## Mean nearest-neighbour distance and density across crystals of three elements

What follows is a table of 11 crystals of three elements. The mean nearest-neighbour distance and density in it were calculated at the PET-OMAD-S level with UPET. The mean atomic mass column needs no calculation at all, since the formula fixes it.

| crystal | mean nearest-neighbour distance (Å) | density (g/cm³) | mean atomic mass (u) |
|---|---|---|---|
| Ti2SiO6 (C2) | 1.706 | 2.31 | 24.42 |
| Sr4Cl7F (P-43m) | 2.904 | 3.27 | 51.47 |
| Si3Ge2C5 (R3m) | 1.907 | 4.39 | 28.96 |
| NaSnSb (P6_3mc) | 3.010 | 4.70 | 87.82 |
| SiGe2Sn (Pmm2) | 2.485 | 4.90 | 73.01 |
| Ga5SbAs6 (Pmm2) | 2.475 | 5.24 | 76.66 |
| NbGaC2 (P-3m1) | 2.059 | 6.09 | 46.66 |
| La2InSi (Amm2) | 2.957 | 6.19 | 105.18 |
| Cu7AgO4 (P2/m) | 1.859 | 6.55 | 51.39 |
| Nb3Al2Mo3 (R32) | 2.582 | 8.11 | 77.57 |
| HfMo3N4 (P-3m1) | 2.176 | 10.61 | 65.30 |

In this set, NaSnSb has the largest mean nearest-neighbour distance, 3.010 Å, and Ti2SiO6 the smallest, 1.706 Å. Looking down the columns, crystals with a larger mean nearest-neighbour distance usually also show a higher mean atomic mass. For Sr4Cl7F and Ga5SbAs6, the mean nearest-neighbour distance is 2.904 Å and 2.475 Å, and the mean atomic mass is 51.47 u and 76.66 u. Here the crystal with the larger mean nearest-neighbour distance has the lower mean atomic mass, against the tendency.